## A comparison of minimum optical phonon frequency, density and maximum zone-centre phonon frequency without LO shift in crystals that contain platinum

In the following table, 7 crystals that contain platinum are compared by their minimum optical phonon frequency, density and maximum zone-centre phonon frequency without LO shift. These values come from calculations with PET-OMAD-S in UPET 0.3.1. The mean atomic mass is included for comparison. It is found from the formula rather than from the calculations.

| crystal | min. optical phonon at Γ (cm⁻¹) | density (g/cm³) | mean atomic mass (u) | max. phonon at Γ, no LO shift (cm⁻¹) |
|---|---|---|---|---|
| PtPN3 (Amm2) | 172 | 5.6 | 53.6 | 1045.0 |
| PtMo (Pmma) | 96 | 16.3 | 145.5 | 220.7 |
| HfPt2 (I4/mmm) | 94 | 18.7 | 189.6 | 155.1 |
| PtRh3 (P-6m2) | 69 | 15.1 | 126.0 | 245.3 |
| Zn3Pt4Ge3 (P2/m) | 64 | 12.2 | 119.4 | 238.1 |
| PdPtSi (Amm2) | 44 | 13.0 | 109.9 | 383.9 |
| Al3CuPtRh (Pmmm) | −65 | 7.7 | 73.7 | 375.3 |

Of the crystals in the table, PtPN3 has the highest maximum zone-centre phonon frequency without LO shift, at 1045.0 cm⁻¹, and HfPt2 has the lowest maximum zone-centre phonon frequency without LO shift, at 155.1 cm⁻¹. When the crystals are compared, those with a higher mean atomic mass usually show a lower maximum zone-centre phonon frequency without LO shift, though there may be exceptions. An exception is PtRh3: its mean atomic mass is higher than that of Zn3Pt4Ge3 (126.0 u against 119.4 u), yet its maximum zone-centre phonon frequency without LO shift is higher (245.3 cm⁻¹ against 238.1 cm⁻¹). A negative entry in the phonon table should be read as an imaginary frequency. Its presence tells us that this form of the structure is not stable.